# Crystals of space group P-3m1: minimum direct gaps

Calculated values of minimum direct gaps are given for 9 crystals of space group P-3m1. The calculations used PBE in CP2K 2026.2. Structures come from an earlier relaxation with PBEsol. The mean atomic mass column follows directly from each formula and was not calculated.

| crystal | mean atomic mass (u) | minimum direct gap (eV) |
|---|---|---|
| Ba3HfSn2O9 | 65 | 2.85 |
| Hf2SnO6 | 64 | 3.23 |
| Ce2HfO6 | 62 | 1.93 |
| LuF3 | 58 | 7.03 |
| Ce2ZrO6 | 52 | 2.00 |
| Ce2TiO6 | 47 | 1.29 |
| BaSr2Ti3O9 | 40 | 2.10 |
| Rb4VGaF12 | 38 | 1.12 |
| Ca2SiO4 | 25 | 4.29 |

In this table the minimum direct gap and the mean atomic mass show no clear relation. The 3 crystals that contain cerium have a mean minimum direct gap of 1.74 eV, against 3.44 eV for the others.